Calculated electron affinity, band gap and ionisation energy of films with (110) faces

The following values of electron affinity, band gap and ionisation energy were calculated for 14 films with (110) faces with LAK, using VASP 6.6.1. The calculations used structures previously relaxed with r2SCAN.

| crystal | crystal structure | film | electron affinity (eV) | band gap (eV) | ionisation energy (eV) |
|---|---|---|---|---|---|
| BAs(110) | zinc blende | 11.8 Å | 4.758 | 0.65 | 5.4 |
| InSb(110) | zinc blende | 6.9 Å | 4.274 | 0.47 | 4.7 |
| BeSiAs2(110) | I-42d | 3.8 Å | 4.245 | 1.63 | 5.9 |
| InAs(110) | zinc blende | 10.7 Å | 4.024 | 1.14 | 5.2 |
| TaAlO4(110) | I4_1md | 4.6 Å | 3.982 | 4.41 | 8.4 |
| TiCoBi(110) | half-Heusler | 10.5 Å | 3.865 | 0.38 | 4.2 |
| GaAs(110) | zinc blende | 8.0 Å | 3.805 | 1.46 | 5.3 |
| CaC2(110) | I4/mmm | 10.8 Å | 3.242 | 2.01 | 5.3 |
| AlN(110) | rock salt | 10.0 Å | 3.106 | 1.61 | 4.7 |
| Ba2YNbO6(110) | Fm-3m | 9.0 Å | 3.062 | 2.50 | 5.6 |
| ZnTe(110) | zinc blende | 8.6 Å | 3.005 | 2.39 | 5.4 |
| SrCaTe2(110) | P4/mmm | 19.4 Å | 2.512 | 2.28 | 4.8 |
| LiCl(110) | rock salt | 3.6 Å | 1.591 | 5.90 | 7.5 |
| RbNaF2(110) | P4/mmm | 13.2 Å | 0.732 | 5.22 | 6.0 |

In most cases, a larger band gap goes with a smaller electron affinity. TaAlO4(110) and AlN(110) run against this tendency: TaAlO4(110) has the larger band gap (4.41 eV against 1.61 eV), yet its electron affinity is larger (3.982 eV against 3.106 eV).

Likewise, BeSiAs2(110) has a larger band gap than TiCoBi(110) (1.63 eV and 0.38 eV, respectively), while the electron affinity of BeSiAs2(110) (4.245 eV) is larger than that of TiCoBi(110) (3.865 eV). Crystals that contain arsenic, 4 in number, average an electron affinity of 4.208 eV. The rest average 2.937 eV.